For 16 crystals that contain tellurium, longitudinal speed of sound, elastic constant C33, formation energy and bulk modulus were computed at the PBE level using VASP and are summarized in the table.

```
crystal            longitudinal speed of sound (km/s)  C33 (GPa)  formation energy (eV/atom)  bulk modulus (GPa)
Cd3SnTe4 (P4/mmm)                                 3.3      91.39                     −0.2865                  45
CdHg4Te5 (I-4m2)                                  2.7      43.39                     −0.2185                  34
LiBiTe2 (R-3m)                                    2.9      44.82                     −0.5249                  30
Cd3Hg2Te5 (R3m)                                   2.9      57.94                     −0.3361                  35
MgCd2Te3 (I-4m2)                                  3.3      44.55                     −0.5946                  35
ZnCdTe2 (I-42d)                                   3.4      53.31                     −0.4579                  40
LiNbTeO6 (R3)                                     6.8     245.36                     −1.8448                 109
ZnTe (wurtzite)                                   3.6      87.86                     −0.4590                  43
Pb2TeS (R-3m)                                     3.2      65.39                     −0.4568                  45
LiYTe2 (R3m)                                      2.4      22.95                     −1.0493                  18
Zn3Te2S (I-4m2)                                   4.0      69.09                     −0.5270                  50
GeSn2Te2Se (P3m1)                                 3.1      37.19                     −0.2569                  33
MoTeO6 (P4mm)                                     8.0     325.43                     −1.3196                 162
Mg2Cd2TeS3 (P3m1)                                 4.2      76.41                     −0.9283                  47
Cd2HgTe2S (P3m1)                                  3.1      67.20                     −0.3726                  39
HgZnTe2 (P-4m2)                                   3.0      52.40                     −0.3020                  38
```

In most cases the elastic constant C33 is higher where the bulk modulus is higher. Compared with Cd3SnTe4, Zn3Te2S has a higher bulk modulus (50 GPa against 45 GPa), while its elastic constant C33 is lower (69.09 GPa against 91.39 GPa).